Computed density and Fermi velocity across crystals that contain magnesium

For 14 crystals that contain magnesium, the table gives the density and Fermi velocity. These are calculated values, obtained with r2SCAN in GPAW. No calculation is behind the mean atomic mass. It is fixed by the composition given in the formula.

```
crystal,structure,mean atomic mass (u),density (g/cm³),mean Fermi velocity (×10⁵ m/s)
LiMg2Hg,Heusler,64.0,5.541,11.6
Mg2Cd,antifluorite,53.7,3.563,9.8
LiMg2Pd,Heusler,40.5,3.999,8.9
Mg2Pb,CdI2 type,85.3,5.624,11.2
LiMgHg,half-Heusler,77.3,6.032,9.6
MgCoPI,Pmm2,60.3,3.856,4.2
MgB2,P6/mmm,15.3,2.660,8.8
MgPb,NiAs type,115.8,6.918,8.4
MgCuPI,Pmm2,61.4,3.933,3.3
SrMg2Pb,P4/mmm,85.9,4.686,6.8
MgAlIr2,Heusler,108.9,12.957,10.3
Mg2CuGe,F-43m,46.2,4.497,9.4
LaMg,CsCl type,81.6,4.282,3.5
LiMgSn,half-Heusler,50.0,3.814,8.7
```

As a rough rule in this set, the higher the density, the higher the mean atomic mass, with some pairs breaking the pattern. There are exceptions, LiMg2Pd among them. Its density (3.999 g/cm³) is higher than that of Mg2Cd (3.563 g/cm³), while its mean atomic mass (40.5 u) is lower than that of Mg2Cd (53.7 u). Why is Mg2Cd less dense than LiMg2Pd despite its heavier atoms? Its atoms occupy more space, 25.017 Å³ compared with 16.814 Å³, and density is just mean atomic mass over volume per atom. The density spans a range from 2.660 g/cm³ for MgB2 up to 12.957 g/cm³ for MgAlIr2, which mark the lowest and highest values in the set.